The table lists the density of states near the Fermi level and maximum atomic spin moment of 8 films that contain gallium. All values were calculated with PBE in FLEUR. The structures were relaxed with a different method, PBEsol, before these calculations.

| crystal | crystal structure | film | DOS within 0.2 eV of the Fermi level (states/eV per atom) | max. spin moment of an atom (μB) |
|---|---|---|---|---|
| MnGa(110) | P4/mmm | 9.4 Å | 0.7 | 3.0 |
| GaFe3(0001) | P6_3/mmc | 8.2 Å | 0.8 | 2.5 |
| HfGaCo2(110) | – | 9 Å, Ga at the surface | 0.6 | 0.9 |
| GaCo3(0001) | P6_3/mmc | 8.1 Å | 1.2 | 1.6 |
| La2MnGa3Cd3(111) | – | 10 Å, Cd at the surface | 1.0 | 3.0 |
| La2MnGa6(111) | – | 10 Å, Ga at the surface | 0.6 | 2.5 |
| Mn2AlGaGe2(001) | – | 12 Å, Ga at the surface | 0.5 | 2.1 |
| GaFeCo2(110) | – | 8 Å, Ga at the surface | 0.6 | 2.7 |

Between the density of states near the Fermi level and the maximum atomic spin moment, this table shows no clear connection.